Computed with RPBE (VASP): ionisation energy and mean nearest-neighbour distance for 7 single layers.

| crystal | ionisation energy (eV) | mean nearest-neighbour distance (Å) |
|---|---|---|
| CaBr2 | 7.520 | 2.97 |
| HfSnSe2S2 | 6.120 | 2.63 |
| WMoS4 | 5.707 | 2.42 |
| WMo2S6 | 5.743 | 2.42 |
| ZrBrN | 6.303 | 2.42 |
| PbO | 4.311 | 2.37 |
| MgO | 4.763 | 2.02 |

The highest ionisation energy belongs to CaBr2 (7.520 eV) and the lowest to PbO (4.311 eV). A larger mean nearest-neighbour distance usually goes with a higher ionisation energy. HfSnSe2S2 breaks the pattern relative to ZrBrN, with a larger mean nearest-neighbour distance (2.63 Å vs 2.42 Å) but a lower ionisation energy (6.120 eV vs 6.303 eV).